## Calculated values of degree of spin polarisation near the Fermi level and mean nearest-neighbour distance for crystals of space group P-3m1

This table gives the degree of spin polarisation near the Fermi level and mean nearest-neighbour distance of 8 crystals of space group P-3m1. All values were calculated with PBE using Quantum ESPRESSO 7.5.

<table>
<tr><th>crystal</th><th>degree of spin polarisation (%)</th><th>mean nearest-neighbour distance (Å)</th></tr>
<tr><td>CoAg</td><td>48.5</td><td>2.5649</td></tr>
<tr><td>AlCo3</td><td>58.8</td><td>2.4792</td></tr>
<tr><td>FePd2</td><td>63.7</td><td>2.6339</td></tr>
<tr><td>FeCo2</td><td>66.7</td><td>2.4819</td></tr>
<tr><td>K2MnAuCl6</td><td>74.0</td><td>2.6740</td></tr>
<tr><td>Rb2MnAuCl6</td><td>75.4</td><td>2.7258</td></tr>
<tr><td>Fe3Co2Ni</td><td>76.2</td><td>2.4563</td></tr>
<tr><td>Mn3Co2Ni</td><td>84.5</td><td>2.4859</td></tr>
</table>

The mean nearest-neighbour distance ranges from 2.4563 Å for Fe3Co2Ni to 2.7258 Å for Rb2MnAuCl6. The degree of spin polarisation near the Fermi level and the mean nearest-neighbour distance do not appear to be related in any clear way here.